**Point defects in crystals that contain silicon: density of states near the Fermi level, defect formation energy and maximum shift of a host atom**

For 12 point defects in crystals that contain silicon I give here the density of states near the Fermi level, defect formation energy and maximum shift of a host atom. The values come from my own calculations with r2SCAN, run in VASP 6.6.1.

| crystal | crystal structure | defect | DOS within 0.4 eV of the Fermi level (states/eV per atom) | defect formation energy (eV) | max. shift of a host atom (Å) |
|---|---|---|---|---|---|
| TiTaSi4 | F222 | Ti-on-Ta antisite, cell of 36 atoms | 0.26 | -0.29 | 0.05 |
| LaFeSi | P4/nmm | Fe interstitial, cell of 25 atoms | 0.78 | 2.30 | 0.29 |
| ZrHf2TiSi8 | C222 | Zr-on-Hf antisite, cell of 24 atoms | 0.32 | -0.10 | 0.01 |
| Li2Ga2SiGe | P-4m2 | Ga-on-Si antisite, cell of 24 atoms | 0.10 | -0.25 | 0.04 |
| TaWMoSi6 | Cm | W-on-Si antisite (next to 2 Mo, 5 Si and 3 Ta), cell of 27 atoms | 0.21 | 2.97 | 0.05 |
| TaSiC2 | R3m | H interstitial, cell of 29 atoms | 0.29 | 0.26 | 0.27 |
| Si3C | R-3m | Si vacancy (next to 1 C), cell of 31 atoms | 0.16 | 0.42 | 0.46 |
| CoNiSi4 | R-3m | Ni vacancy, cell of 23 atoms | 0.23 | 2.98 | 0.07 |
| Ti5Si3 | P6_3/mcm | Ti vacancy (15-fold site), cell of 31 atoms | 0.66 | 2.48 | 0.04 |
| Mg14SiSb | P-6m2 | O interstitial, cell of 33 atoms | 0.32 | -4.83 | 0.18 |
| TiIrSi2 | P2_1/m | Ir-on-Si antisite (6-fold site), cell of 32 atoms | 0.48 | 0.15 | 0.60 |
| Si11C | Cm | O interstitial, cell of 37 atoms | 0.06 | -3.03 | 0.47 |

Of the crystals listed, the Ni vacancy in CoNiSi4 has the highest defect formation energy, 2.98 eV, and the O interstitial in Mg14SiSb the lowest, -4.83 eV. Between defect formation energy and density of states near the Fermi level there is no evident link in these data.

Defect energies in this entry are for neutral defects whose atoms are exchanged with the pure elements.